## Results for crystals with the rock-salt structure: band gaps

Calculated quantities: band gaps. Set: 12 crystals with the rock-salt structure. Method: GLLB-SC. Program: GPAW. Structures used in these calculations had been relaxed with PBE. The mean atomic mass follows from the chemical formula and is therefore not an output of the calculations.

```
crystal,mean atomic mass (u),band gap (eV)
TlCl,119.91,4.654
AgI,117.39,1.288
BaSe,108.15,4.102
AgBr,93.89,1.867
BaS,84.70,4.559
AgCl,71.66,2.423
LiI,66.92,7.019
CaSe,59.52,4.177
NaBr,51.45,7.803
LiBr,43.42,8.320
NaF,20.99,12.013
LiF,12.97,14.643
```

Mean atomic mass and band gap tend to move in opposite directions in this table. The tendency does not hold for TlCl compared with AgCl. Although the mean atomic mass of TlCl is higher (119.91 u against 71.66 u), its band gap, 4.654 eV, is larger than the 2.423 eV of AgCl. Averaged over the 3 crystals that contain silver, the band gap is 1.859 eV. Averaged over the rest, it is 7.477 eV. Series with one element varied down a group: AgCl 2.423 eV, AgBr 1.867 eV, AgI 1.288 eV. The band gap decreases at each step.